# Calculated refractive index, minimum optical phonon frequency and c-axis lattice thermal conductivity at 300 K of crystals of space group P3m1

I calculated the refractive index, minimum optical phonon frequency and c-axis lattice thermal conductivity at 300 K of 8 crystals of space group P3m1 with PBEsol, running VASP, and set out the values in the table below.

```
crystal    long-wavelength refractive index  min. optical phonon at Γ (cm⁻¹)  c-axis lattice thermal conductivity at 300 K (W/(m K))
MgCd2S3                                 2.3                               39                                                     8.5
Al2GaAs2P                               3.2                               61                                                    21.8
Al3AsP2                                 3.0                               74                                                    33.4
Al3InN4                                 2.3                               94                                                    38.6
Al5GaN6                                 2.2                              101                                                    58.9
Ga3AlN4                                 2.3                              107                                                   108.8
LuYO3                                   2.1                              123                                                     4.6
GaAl3N4                                 2.2                              130                                                    78.6
```

There is a tendency, though not a strict one, for the refractive index to decrease as the minimum optical phonon frequency increases. A counterexample: Al3AsP2 (minimum optical phonon frequency 74 cm⁻¹, refractive index 3.0) and MgCd2S3 (minimum optical phonon frequency 39 cm⁻¹, refractive index 2.3). The minimum optical phonon frequency of Al3AsP2 is higher, yet its refractive index is higher. Of the crystals in the table, Al2GaAs2P has the highest refractive index, 3.2, and LuYO3 the lowest, 2.1.